The table lists the band gaps of 12 crystals of space group Pmm2, calculated with GLLB-SC in GPAW. The crystal structures were relaxed beforehand with r2SCAN. The mean atomic mass comes from the chemical formula, not from the calculations.

| crystal | mean atomic mass (u) | band gap (eV) |
|---|---|---|
| Al3InSb4 | 85.4 | 1.586 |
| ZrTi2Pb3O9 | 63.5 | 3.651 |
| MgCdHg2S4 | 83.3 | 1.714 |
| CdPbSeS | 107.7 | 1.876 |
| Cd4SeS3 | 78.1 | 1.936 |
| Al3InAs4 | 61.9 | 2.277 |
| AlIn3As2P2 | 72.9 | 1.310 |
| Pb8Se5S3 | 134.3 | 0.976 |
| ZnPbSeS | 95.9 | 1.153 |
| HgPbSeS | 129.7 | 0.958 |
| MgZn2CdTe4 | 97.2 | 2.070 |
| Sr2ZrTiO6 | 41.0 | 4.603 |

The band gap ranges from 0.958 eV for HgPbSeS to 4.603 eV for Sr2ZrTiO6. Crystals with a larger band gap mostly have a lower mean atomic mass. MgZn2CdTe4 and AlIn3As2P2 run against this tendency: MgZn2CdTe4 has the larger band gap (2.070 eV against 1.310 eV), yet its mean atomic mass is higher, 97.2 u against 72.9 u.